Using GPAW 26.7.0 with HSE06@PBE, I calculated the electron affinity, band gap and ionisation energy of 16 films that contain antimony, as listed below. The crystal structures had been relaxed with r2SCAN before these calculations.

| crystal | crystal structure | film | electron affinity (eV) | band gap (eV) | ionisation energy (eV) |
|---|---|---|---|---|---|
| NaSbO3(100) | Pnma | 8.2 Å | 5.0 | 2.567 | 7.52 |
| InAlSb2(11-20) | R3m | 6.7 Å | 4.4 | 0.655 | 5.05 |
| AlIn2Sb3(100) | I-4m2 | 6.9 Å | 4.3 | 0.659 | 4.95 |
| Ga3Sb2P(010) | Imm2 | 18.7 Å | 4.0 | 0.817 | 4.80 |
| AlIn2Sb2As(010) | Imm2 | 13.2 Å | 3.9 | 0.956 | 4.82 |
| Na3SbS4(001) | I-43m | 14.2 Å | 3.8 | 3.140 | 6.93 |
| Al2InSb3(11-20) | P3m1 | 8.9 Å | 3.7 | 1.363 | 5.09 |
| AlInSbP(11-20) | R3m | 8.6 Å | 3.7 | 1.706 | 5.39 |
| AlGa2Sb3(100) | I-4m2 | 4.4 Å | 3.7 | 1.586 | 5.26 |
| Al2GaSbAs2(100) | I-4m2 | 4.2 Å | 3.6 | 1.875 | 5.44 |
| ZnSb(001) | Pbca | 4.0 Å | 3.5 | 1.275 | 4.81 |
| KSb2(010) | C2/m | 8.4 Å | 3.4 | 0.692 | 4.14 |
| PbSbAsO6(11-20) | P312 | 5.2 Å | 3.2 | 4.693 | 7.85 |
| CsSbF6(11-20) | R-3 | 3.8 Å | 3.1 | 8.094 | 11.15 |
| Li9Bi2Sb(001) | Immm | 14.0 Å | 2.8 | 1.280 | 4.11 |
| Na3Sb(0001) | P6_3/mmc | 4.8 Å | 2.0 | 1.097 | 3.10 |

The lowest ionisation energy belonged to Na3Sb(0001) (3.10 eV) and the highest ionisation energy to CsSbF6(11-20) (11.15 eV). There was a general tendency for a higher ionisation energy to go with a larger band gap. InAlSb2(11-20) and Li9Bi2Sb(001) did not fit this. The ionisation energy of InAlSb2(11-20) was higher (5.05 eV against 4.11 eV), but its band gap was smaller, 0.655 eV against 1.280 eV.